## Effective hole mass and density of crystals of space group R-3c

For 13 crystals of space group R-3c I calculated the effective hole mass and density with PBEsol, running the calculations in VASP. The table lists the results.

```
crystal    hole mass (mₑ)  density (g/cm³)
Na2Ta4O11            1.44              7.7
In2S3                0.67              4.9
TeO3                 2.56              6.2
TiHgO3               3.52              8.7
IrF3                 2.12              8.5
LaScO3               0.81              5.9
LaLuO3               0.91              8.4
FeBO3                0.86              4.3
Li2Ta4O11            1.26              7.4
Ta4Ag2O11            1.92              9.0
LaGaO3               1.29              7.3
Zn3AgSbO6            1.96              6.4
LaAlSe3              0.30              5.7
```

I see a tendency for crystals with a larger effective hole mass to have a higher density too, with some exceptions. TeO3 has a larger effective hole mass than LaLuO3 (2.56 mₑ against 0.91 mₑ), yet its density is lower (6.2 g/cm³ against 8.4 g/cm³). Of all the crystals here, TiHgO3 has the largest effective hole mass (3.52 mₑ) and LaAlSe3 the smallest effective hole mass (0.30 mₑ).